Chlorine-doped crystals and their calculated change in volume per atom and distance to the site's neighbours

For this numerical experiment the change in volume per atom and distance to the site's neighbours of 8 chlorine-doped crystals were calculated with PBEsol, using GPAW, and the results are collected in the following table.

```
crystal    crystal structure                      defect  change in volume (%)  mean distance to neighbours (Å)
PbTe               rock salt  Cl-doped, cell of 32 atoms                 -0.49                            3.243
CsRbIBr               P4/mmm  Cl-doped, cell of 32 atoms                 -0.49                            3.573
Pb3SeS2                P-3m1  Cl-doped, cell of 24 atoms                  0.99                            3.062
GaAs             zinc blende  Cl-doped, cell of 54 atoms                  1.70                            2.698
WB2                 P6_3/mmc  Cl-doped, cell of 48 atoms                  2.14                            2.270
ZnCd5SeS5                 P2  Cl-doped, cell of 24 atoms                  2.45                            2.727
MgZnO2                  P3m1  Cl-doped, cell of 36 atoms                  4.40                            2.460
GeO2                  rutile  Cl-doped, cell of 24 atoms                  8.17                            2.282
```

On the whole, the change in volume per atom is smaller where the distance to the site's neighbours is larger, even if not every pair of crystals follows this pattern. One pair that departs from this trend is Cl-doped MgZnO2 and Cl-doped WB2. Although the distance to the site's neighbours of Cl-doped MgZnO2 is larger (2.460 Å compared with 2.270 Å), its change in volume per atom of 4.40 % is larger than the 2.14 % found for Cl-doped WB2. Cl-doped WB2 and Cl-doped GeO2 have nearly the same distance to the site's neighbours, 2.270 Å and 2.282 Å, but clearly different values of change in volume per atom, namely 2.14 % and 8.17 %.